GPAW calculations at the PBEsol+D3(BJ) level gave the mean nearest-neighbour distance and density of states near the Fermi level of the 9 crystals that contain silicon listed here. The column for mean atomic mass is derived from the formula alone.

| crystal | structure | mean nearest-neighbour distance (Å) | mean atomic mass (u) | DOS within 0.2 eV of the Fermi level (states/eV per atom) |
|---|---|---|---|---|
| ZnSiN2 | P-6m2 | 1.800 | 30.4 | 0.260 |
| SiC | rock salt | 2.008 | 20.0 | 0.127 |
| SiC | NiAs type | 2.019 | 20.0 | 0.113 |
| CeCu2Si2 | I4/mmm | 2.480 | 64.7 | 1.092 |
| CaSi2 | I4_1/amd | 2.525 | 32.1 | 0.250 |
| CaSi2 | R-3m | 2.598 | 32.1 | 0.253 |
| SrAl2GaSi | P-3m1 | 2.652 | 47.9 | 0.300 |
| NaAlSi | P4/nmm | 2.699 | 26.0 | 0.151 |
| AlInSi | half-Heusler | 2.723 | 56.6 | 0.251 |

- Where the mean atomic mass is higher, the density of states near the Fermi level is mostly higher as well.
- One exception: AlInSi has a higher mean atomic mass than ZnSiN2 (56.6 u against 30.4 u), while its density of states near the Fermi level is lower (0.251 states/eV per atom against 0.260 states/eV per atom).
- The density of states near the Fermi level ranges from 0.113 states/eV per atom for SiC (NiAs type) to 1.092 states/eV per atom for CeCu2Si2.